### Calculated formation energy and mean nearest-neighbour distance of crystals that contain titanium

Below are formation energy and mean nearest-neighbour distance for 10 crystals that contain titanium. They come from calculations with r2SCAN, carried out in the unnamed code. The mean atomic mass is listed for reference. It was not computed. It is fixed by the formula.

| crystal | mean atomic mass (u) | formation energy (eV/atom) | mean nearest-neighbour distance (Å) |
|---|---|---|---|
| TiCu3 (Cu3Au type) | 60 | 0.116 | 2.6453 |
| ZrHf2TiC2N2 (P4/mmm) | 69 | -1.537 | 2.1980 |
| CaLaTi2O6 (Fm-3m) | 37 | -3.466 | 2.1090 |
| TiNiSi2 (Pmn2_1) | 41 | -0.545 | 2.4036 |
| Ti3Pd (Pm-3n) | 63 | -0.349 | 2.5948 |
| TiAlAg2 (Cmcm) | 73 | -0.047 | 2.7969 |
| TiP2O7 (P2_1) | 22 | -2.683 | 1.5632 |
| TiFe (CsCl type) | 52 | -0.238 | 2.5441 |
| TiTa (CsCl type) | 114 | 0.139 | 2.8264 |
| Sr4Zr2HfTiO12 (P4/m) | 48 | -3.558 | 2.1403 |

Which crystal has the largest mean nearest-neighbour distance? It is TiTa, at 2.8264 Å. The smallest belongs to TiP2O7, at 1.5632 Å. There is a trend here. As the mean nearest-neighbour distance goes up, the formation energy tends to go up too. Expect some exceptions. The trend does not hold for every pair. Compare Sr4Zr2HfTiO12 with TiP2O7. The mean nearest-neighbour distance of Sr4Zr2HfTiO12 is 2.1403 Å, that of TiP2O7 is 1.5632 Å. But the formation energy of Sr4Zr2HfTiO12 is lower, at -3.558 eV/atom against -2.683 eV/atom.